The table below lists Young's modulus, volume per atom and longitudinal speed of sound for 14 crystals that contain mercury. All values were calculated with PET-MAD-S 1.6 in UPET.

| crystal | Young's modulus (GPa) | volume per atom (Å³) | longitudinal speed of sound (km/s) |
|---|---|---|---|
| Al2HgS4 (I-4) | 60 | 22.783 | 4.34 |
| MgCuHg (Imma) | 74 | 17.743 | 3.60 |
| Hg4Te2SeS (Cm) | 34 | 31.644 | 2.77 |
| Sr3CaHg2Sn2 (P-4m2) | 74 | 30.961 | 3.58 |
| Cd4HgTe5 (P3m1) | 36 | 35.303 | 3.04 |
| Zn2Cd3HgTe6 (P1) | 43 | 32.824 | 3.23 |
| HgCdSe2 (P-4m2) | 38 | 29.322 | 3.13 |
| ZnHgTeSe (Pmm2) | 47 | 28.843 | 3.23 |
| ZnHg3Te3Se (R3m) | 30 | 32.205 | 2.79 |
| Hg4Se3S (P-43m) | 36 | 28.852 | 2.92 |
| Zn2CdHgS4 (P3m1) | 57 | 22.540 | 4.19 |
| Zn6BeHgS8 (P3m1) | 83 | 19.672 | 5.06 |
| La3CdHg2 (P-3m1) | 28 | 29.818 | 2.72 |
| ZnHgSe2 (P6_3mc) | 52 | 26.063 | 3.40 |

In this set, the longitudinal speed of sound spans 2.72 km/s (La3CdHg2) to 5.06 km/s (Zn6BeHgS8). The Young's modulus and the longitudinal speed of sound broadly rise together: where the Young's modulus is higher, the longitudinal speed of sound is mostly higher. The trend does not hold for Sr3CaHg2Sn2 and Zn2CdHgS4. Although Sr3CaHg2Sn2 has the higher Young's modulus (74 GPa versus 57 GPa), its longitudinal speed of sound of 3.58 km/s is lower than the 4.19 km/s of Zn2CdHgS4.